Below are the surface energy, ionisation energy, electron affinity and minimum direct gap of 12 films with (100) faces, all calculated in Quantum ESPRESSO at the PBE level.

| crystal | crystal structure | film | surface energy (J/m²) | ionisation energy (eV) | electron affinity (eV) | minimum direct gap (eV) |
|---|---|---|---|---|---|---|
| TlBiSeS(100) | C2/m | 7.5 Å | 0.152 | 4.381 | 3.44 | 1.231 |
| InB2Sb3(100) | Imm2 | 7.9 Å | 0.490 | 4.577 | 4.30 | 0.295 |
| InTe(100) | I4/mcm | 12.9 Å | 0.111 | 4.931 | 4.56 | 0.382 |
| Te5Se(100) | P2 | 17.4 Å | 0.399 | 4.999 | 4.60 | 0.602 |
| Cd2HgTe2Se(100) | I-4m2 | 9.2 Å | 0.172 | 5.211 | 4.34 | 0.872 |
| MgZn4Te4Se(100) | Imm2 | 8.7 Å | 0.239 | 5.370 | 3.73 | 1.636 |
| Ga2AsP(100) | Pmn2_1 | 5.9 Å | 0.592 | 5.468 | 4.47 | 1.368 |
| Al4GaP5(100) | I-4 | 4.4 Å | 1.133 | 5.756 | 5.01 | 0.753 |
| Ga2InN3(100) | Cmc2_1 | 5.0 Å | 1.573 | 5.906 | 4.80 | 1.104 |
| LaVO4(100) | I4_1/amd | 3.8 Å | 0.456 | 6.773 | 3.37 | 3.539 |
| CsAlBr4(100) | Pnma | 12.6 Å | 0.043 | 6.790 | 2.46 | 4.333 |
| TiWO5(100) | Pmn2_1 | 3.8 Å | 0.405 | 6.954 | 4.25 | 2.705 |

In most pairs of crystals, the one with the larger minimum direct gap also has the higher ionisation energy. TlBiSeS(100) goes against this: its minimum direct gap is larger than that of Te5Se(100) (1.231 eV against 0.602 eV), yet its ionisation energy is lower (4.381 eV against 4.999 eV). MgZn4Te4Se(100) and Ga2InN3(100) form one more exception, as MgZn4Te4Se(100) has the larger minimum direct gap of the two (1.636 eV and 1.104 eV) but a lower ionisation energy (5.370 eV and 5.906 eV).